Listed below are 13 crystals of three elements with their elastic constant C33, elastic constant C44 and elastic constant C12, all calculated with PBEsol using GPAW.

<table>
<tr><th>crystal</th><th>structure</th><th>C33 (GPa)</th><th>C44 (GPa)</th><th>C12 (GPa)</th></tr>
<tr><td>TiBeSi</td><td>P6_3/mmc</td><td>183.68</td><td>128</td><td>72</td></tr>
<tr><td>GaFe2Co3</td><td>P4/mmm</td><td>293.68</td><td>140</td><td>173</td></tr>
<tr><td>CdSiSb2</td><td>I-42d</td><td>67.49</td><td>33</td><td>38</td></tr>
<tr><td>BBiO4</td><td>I-4</td><td>29.35</td><td>15</td><td>8</td></tr>
<tr><td>Fe3RuSi4</td><td>R3</td><td>445.75</td><td>129</td><td>143</td></tr>
<tr><td>BaPbBi2</td><td>P4/mmm</td><td>66.04</td><td>27</td><td>33</td></tr>
<tr><td>Al2HgTe4</td><td>I-4</td><td>46.14</td><td>25</td><td>19</td></tr>
<tr><td>Al3PN2</td><td>I-4m2</td><td>164.24</td><td>94</td><td>64</td></tr>
<tr><td>Ba2TiO4</td><td>I4/mmm</td><td>185.49</td><td>44</td><td>78</td></tr>
<tr><td>TiCu2Au</td><td>P4/mmm</td><td>210.70</td><td>78</td><td>167</td></tr>
<tr><td>ZnIn2Se4</td><td>P-42m</td><td>54.26</td><td>30</td><td>31</td></tr>
<tr><td>Ga2InCu</td><td>P4/mmm</td><td>72.50</td><td>1</td><td>58</td></tr>
<tr><td>YVAl6</td><td>I4mm</td><td>184.02</td><td>78</td><td>61</td></tr>
</table>

As a tendency, the elastic constant C12 increases with the elastic constant C33. An exception appears when Fe3RuSi4 is compared with GaFe2Co3. With an elastic constant C33 of 445.75 GPa against 293.68 GPa, Fe3RuSi4 has the higher elastic constant C33, while its elastic constant C12 (143 GPa) is lower than that of GaFe2Co3 (173 GPa). The elastic constant C33 ranges from 29.35 GPa for BBiO4 to 445.75 GPa for Fe3RuSi4.